# Band gap, mean nearest-neighbour distance and density of crystals of space group P6_3mc that contain chlorine

This table holds calculated band gap, mean nearest-neighbour distance and density for 6 crystals of space group P6_3mc that contain chlorine. The method is PBE+D3(BJ), the program VASP.

```
crystal  band gap (eV)  mean nearest-neighbour distance (Å)  density (g/cm³)
TaAsCl             0.0                                 2.58              8.2
InTeCl             0.6                                 2.85              5.0
BiTeCl             1.2                                 2.99              6.4
YTeCl              1.4                                 2.85              4.6
LaTeCl             2.2                                 3.00              5.1
CdCl2              3.5                                 2.65              4.1
```

The band gap mostly falls as the density rises: a higher density tends to mean a smaller band gap. Exceptions exist. For BiTeCl, the density is 6.4 g/cm³ and the band gap 1.2 eV, for InTeCl they are 5.0 g/cm³ and 0.6 eV, so the density of BiTeCl is higher while its band gap is larger. CdCl2 has the largest band gap, 3.5 eV, and TaAsCl the smallest, 0.0 eV. The density hardly differs between InTeCl (5.0 g/cm³) and LaTeCl (5.1 g/cm³), while the band gap does (0.6 eV against 2.2 eV).

PBE+D3(BJ) usually gives band gaps below the measured values.